**The density of states near the Fermi level and change in volume per atom of point defects in crystals that contain nickel**

The following table contains the density of states near the Fermi level and change in volume per atom of 12 point defects in crystals that contain nickel. These values were obtained by calculation with LDA, run in VASP.

```
crystal      crystal structure                                              defect  DOS within 0.4 eV of the Fermi level (states/eV per atom)  change in volume (%)
Fe2CoNiB4                   Pm                                            12.5% Al                                                      0.570                  6.90
NiSi2                 fluorite                          Au-doped, cell of 24 atoms                                                      0.315                  4.77
CoNiSi4                   R-3m                          Sn-doped, cell of 24 atoms                                                      0.202                  3.38
NiRu                      R-3m  12.5% Pt, −0.8% biaxial strain in the (0001) plane                                                      1.298                  1.80
Al8Co3Ni4Rh             P4/mmm                                            6.25% Cd                                                      0.498                  1.65
TiNiSi2                 P4/mmm                                            12.5% Pd                                                      0.491                  1.54
Ni3PtSi4                    R3                                            6.25% Ge                                                      0.377                  0.81
Co3Ni2Si10                C2/m                          Cu-doped, cell of 30 atoms                                                      0.189                  0.75
Co2NiSi6                 P-3m1                                            4.17% Ge                                                      0.230                  0.57
NiPdSi                   P-62m                                            16.7% Pt                                                      0.233                  0.30
NiPt                      R-3m                          Ir-doped, cell of 32 atoms                                                      1.462                 −0.25
Al4Ni2AgRu              P4/mmm                          Cu-doped, cell of 32 atoms                                                      0.429                 −1.38
```

The density of states near the Fermi level ranged from 0.189 states/eV per atom for Cu-doped Co3Ni2Si10 to 1.462 states/eV per atom for Ir-doped NiPt. Knowing the change in volume per atom of a crystal in this table gave little indication of its density of states near the Fermi level.